# Crystals of four elements: minimum direct gap, formation energy and volume per atom

This table covers 9 crystals of four elements. The minimum direct gap, formation energy and volume per atom shown for each were calculated with GAM, with VASP 6.6.1 as the code.

| crystal | structure | minimum direct gap (eV) | formation energy (eV/atom) | volume per atom (Å³) |
|---|---|---|---|---|
| Sc2Al3InN6 | P-3m1 | 1.9 | -0.39 | 10.290 |
| LiIn2AgS4 | I-4 | 1.7 | -0.60 | 25.121 |
| BaCaSnO4 | Cmc2_1 | 2.6 | -2.07 | 15.878 |
| Y3Sc2InN6 | P-3m1 | 1.1 | -0.83 | 13.597 |
| Sc2Ga3InN6 | P-3m1 | 1.6 | -0.13 | 11.125 |
| In2CuAgS4 | I-4 | 0.5 | -0.37 | 24.498 |
| Al6Sb2AsP3 | P3m1 | 0.6 | 0.23 | 24.174 |
| BaSrSnO4 | Cmc2_1 | 2.6 | -2.09 | 16.464 |
| BaSnPbO4 | Cmc2_1 | 2.8 | -1.63 | 17.160 |

Of all the crystals listed, BaSnPbO4 has the largest minimum direct gap at 2.8 eV, while In2CuAgS4 has the smallest at 0.5 eV. Crystals with a higher formation energy tend to have a smaller minimum direct gap, though not in every case. The trend does not hold for Sc2Al3InN6 and Y3Sc2InN6. The formation energy is -0.39 eV/atom for Sc2Al3InN6 and -0.83 eV/atom for Y3Sc2InN6, while the minimum direct gap is 1.9 eV for Sc2Al3InN6, which is larger than the 1.1 eV of Y3Sc2InN6. The 3 crystals that contain barium have a mean minimum direct gap of 2.7 eV, compared with 1.2 eV for the others.